A look at refractive index at 589 nm and band gap across crystals that contain oxygen

So what's in the table: 9 crystals that contain oxygen, with refractive index at 589 nm and band gap for each, worked out using TASK in VASP. All structures had already been relaxed with HSE06 before these calculations.

| crystal | structure | refractive index at 589 nm | band gap (eV) |
|---|---|---|---|
| TiSnO3 | P4mm | 2.40 | 1.829 |
| Ti2SnPbO6 | I4mm | 2.34 | 1.992 |
| PbTiO3 | P4mm | 2.31 | 2.851 |
| LaAlO3 | cubic perovskite | 1.99 | 4.855 |
| LaYAl2O6 | P4/mmm | 1.96 | 4.514 |
| YAlO3 | cubic perovskite | 1.93 | 4.226 |
| BaO | NiAs type | 1.93 | 3.950 |
| Ba2SnO4 | I4/mmm | 1.88 | 4.286 |
| MgSiO3 | Cmcm | 1.66 | 7.605 |

Refractive index at 589 nm and band gap mostly pull in opposite directions in this table. One exception is LaAlO3 against YAlO3: LaAlO3 has the higher refractive index at 589 nm (1.99 versus 1.93), but its band gap is larger, 4.855 eV versus 4.226 eV. Of the crystals listed, 3 contain titanium. Their refractive index at 589 nm averages 2.35, against 1.89 for the remaining ones.